Table of longitudinal speed of sound and elastic constant C13 for crystals of space group R-3 that contain oxygen

This section records the longitudinal speed of sound and elastic constant C13 calculated for 9 crystals of space group R-3 that contain oxygen. All values came from SevenNet-0 calculations carried out in SevenNet.

```json
[
  {"crystal": "La2SnPbO6", "longitudinal speed of sound (km/s)": 4.27, "C13 (GPa)": 37},
  {"crystal": "Sr2TaBiO6", "longitudinal speed of sound (km/s)": 5.12, "C13 (GPa)": 83},
  {"crystal": "La3AlO6", "longitudinal speed of sound (km/s)": 5.39, "C13 (GPa)": 94},
  {"crystal": "Ta3RuO8", "longitudinal speed of sound (km/s)": 5.68, "C13 (GPa)": 165},
  {"crystal": "SiSn3O8", "longitudinal speed of sound (km/s)": 7.26, "C13 (GPa)": 106},
  {"crystal": "MnSiO3", "longitudinal speed of sound (km/s)": 7.83, "C13 (GPa)": 90},
  {"crystal": "Sc2O3", "longitudinal speed of sound (km/s)": 8.03, "C13 (GPa)": 69},
  {"crystal": "MgTiO3", "longitudinal speed of sound (km/s)": 8.27, "C13 (GPa)": 91},
  {"crystal": "Al2O3", "longitudinal speed of sound (km/s)": 9.68, "C13 (GPa)": 70}
]
```

Knowing the elastic constant C13 of a crystal in this table gave little indication of its longitudinal speed of sound. No crystal in the table exceeded Ta3RuO8 in elastic constant C13 (165 GPa), and none fell below La2SnPbO6 (37 GPa).